## Data set on crystals that contain magnesium, with Young's modulus, Debye temperature and elastic constant C13

For 10 crystals that contain magnesium, Young's modulus, Debye temperature and elastic constant C13 were calculated with PET-OMat-S in UPET 0.3.1 and are given in the table.

| crystal | Young's modulus (GPa) | elastic Debye temperature (K) | C13 (GPa) |
|---|---|---|---|
| MgCdHgTe3 (P3m1) | 33.91 | 153.2 | 21.7 |
| Y4MgScRh2 (R-3m) | 44.70 | 199.8 | 52.0 |
| Mg2Hg2SeS3 (P3m1) | 45.53 | 207.8 | 33.8 |
| MgGa2Se4 (I-42m) | 49.15 | 235.6 | 21.6 |
| Mg3Sn (P6_3/mmc) | 38.20 | 237.7 | 27.6 |
| Mg3ZnSe3S (R3m) | 50.15 | 269.8 | 31.5 |
| Mg3Zn3SeS5 (P3m1) | 62.22 | 322.6 | 36.2 |
| LiMg7 (P-6m2) | 48.00 | 401.1 | 15.5 |
| MgMn6Al2GaAs3 (P-6m2) | 174.45 | 455.6 | 32.0 |
| CaMg2N2 (P-3m1) | 174.88 | 692.9 | 50.0 |

In most pairs of crystals, the one with the higher Young's modulus also had the higher Debye temperature. The comparison of Mg2Hg2SeS3 with Mg3Sn ran the other way. With 45.53 GPa against 38.20 GPa, Mg2Hg2SeS3 had the higher Young's modulus, yet its Debye temperature of 207.8 K was lower than the 237.7 K of Mg3Sn. Another exception was found for Mg3ZnSe3S and LiMg7. The Young's modulus of Mg3ZnSe3S was higher (50.15 GPa against 48.00 GPa for LiMg7), but its Debye temperature of 269.8 K was lower than the 401.1 K of LiMg7. At the top of the range in Young's modulus stood CaMg2N2 with 174.88 GPa, and at the bottom MgCdHgTe3 with 33.91 GPa. A similar Young's modulus (174.45 GPa for MgMn6Al2GaAs3, 174.88 GPa for CaMg2N2) did not mean a similar Debye temperature, which came out as 455.6 K and 692.9 K.